### Crystals that contain gold: calculated mean nearest-neighbour distance and density

The table contains 8 crystals that contain gold. For each crystal it shows the mean nearest-neighbour distance and density, calculated with PBE in GPAW.

```
crystal            mean nearest-neighbour distance (Å)  density (g/cm³)
Na2YAuCl6 (Fm-3m)                               2.8542              3.0
Ca4Au2PbBi (R-3m)                               3.1865              7.3
Al5Ga3Au4 (P-42m)                               2.6305              8.3
AuPdSnSb (P3m1)                                 2.7956             10.1
KNaAu4 (P6_3mc)                                 3.0128             10.4
TiAu (CsCl type)                                2.8371             11.6
Tl2Au (I4/mcm)                                  3.0650             12.7
Ta2AgAu (Pmmm)                                  2.8894             15.7
```

Ta2AgAu has the highest density, 15.7 g/cm³. Na2YAuCl6 has the lowest, 3.0 g/cm³. Knowing the mean nearest-neighbour distance of a crystal in this table does not tell us much about its density.